The table below lists the longitudinal speed of sound and transverse speed of sound of 10 crystals of space group Pmmm, as calculated with MACE-MPA-0 in MACE.

| crystal | longitudinal speed of sound (km/s) | transverse speed of sound (km/s) |
|---|---|---|
| AlCuAgPt | 4.4 | 2.10 |
| Mn2GaPt | 4.4 | 2.41 |
| Al6Cu5Ag | 4.9 | 2.04 |
| TaNbRu2 | 4.9 | 2.23 |
| Mn2Ni4AuPd | 5.0 | 2.69 |
| MnFeNiPt | 5.1 | 2.79 |
| MnPd2Pt2Ru3 | 5.3 | 2.88 |
| Co3Cu | 5.8 | 3.16 |
| Hf3NbN4 | 5.9 | 3.05 |
| TaNbO4 | 6.5 | 3.11 |

As a rule, though not without exceptions, the longitudinal speed of sound is higher for those crystals whose transverse speed of sound is higher. An exception to this is found in Mn2GaPt and Al6Cu5Ag. The transverse speed of sound of Mn2GaPt is higher (2.41 km/s against 2.04 km/s), yet its longitudinal speed of sound is lower, at 4.4 km/s compared with 4.9 km/s. At one end of the range lies Co3Cu, whose transverse speed of sound of 3.16 km/s is the highest in the table. At the other end lies Al6Cu5Ag, with 2.04 km/s.